For 17 single layers, ionisation energy and band gap were computed with GPAW at the HSE06@PBE level and are collected below. Before the present calculations, each structure was relaxed with rev-vdW-DF2.

\begin{tabular}{lrr}
\hline
crystal & ionisation energy (eV) & band gap (eV) \\
\hline
SnSO4 & 8.977 & 5.61 \\
BaSn2PbF8 & 6.848 & 5.43 \\
PbSeO3 & 6.819 & 4.87 \\
HfSnO3 & 6.187 & 4.76 \\
CdH2O2 & 5.785 & 3.88 \\
WCl2O2 & 8.998 & 3.32 \\
MoSiH4N2 & 7.002 & 3.07 \\
CdSnP2S6 & 6.067 & 2.62 \\
WTeSe & 4.943 & 1.94 \\
WBr2O2 & 7.533 & 1.87 \\
WMoTe2Se2 & 5.015 & 1.81 \\
LiAgReI6 & 6.383 & 1.79 \\
BP & 5.358 & 1.38 \\
BAs & 5.122 & 1.19 \\
Ge2Sb2S5 & 5.719 & 0.97 \\
Ge2Sb2Se5 & 5.419 & 0.88 \\
Sn2BiSb3Te8 & 4.940 & 0.86 \\
\hline
\end{tabular}

Across the set, ionisation energy spans 4.940 eV (Sn2BiSb3Te8) to 8.998 eV (WCl2O2). A larger band gap mostly goes with a higher ionisation energy, though not in every case. An exception is HfSnO3, whose band gap of 4.76 eV exceeds that of WBr2O2 (1.87 eV), yet whose ionisation energy (6.187 eV) is lower than that of WBr2O2 (7.533 eV). The trend is also broken by WTeSe, whose band gap (1.94 eV) is larger than that of Ge2Sb2S5 (0.97 eV) but whose ionisation energy (4.943 eV) is lower than the 5.719 eV found for Ge2Sb2S5. The 6 crystals that contain oxygen have a mean ionisation energy of 7.383 eV, the others 5.711 eV.